CP2K calculations with LDA gave the minimum direct gaps of the 8 crystals that contain boron set out in the table. The crystal structures had been relaxed beforehand with r2SCAN. No calculation was needed for the mean atomic mass, which is fixed by the formula.

```
crystal	structure	mean atomic mass (u)	minimum direct gap (eV)
AlB5N6	R3	13.8	5.6
AlB2N3	Cc	15.1	3.4
B6AsN5	Cm	17.5	1.3
Sc2BN3	P6_3mc	23.8	2.6
GaBO3	R-3c	25.7	4.1
BSbO4	I4_1/amd	32.8	1.5
ScAl2B5As8	Cm	47.0	0.2
Al2BAs3	P3m1	48.3	0.3
```

For minimum direct gap, the extremes are AlB5N6 at 5.6 eV and ScAl2B5As8 at 0.2 eV, the former being the largest and the latter the smallest in the set. Minimum direct gap and mean atomic mass broadly run against each other here: a larger minimum direct gap usually comes with a lower mean atomic mass. It does not hold for GaBO3 against B6AsN5: minimum direct gap 4.1 eV against 1.3 eV, but mean atomic mass 25.7 u against 17.5 u, so the mean atomic mass of GaBO3 is higher. Taking only the 3 crystals that contain arsenic gives a mean minimum direct gap of 0.6 eV. The rest of the table gives 3.4 eV.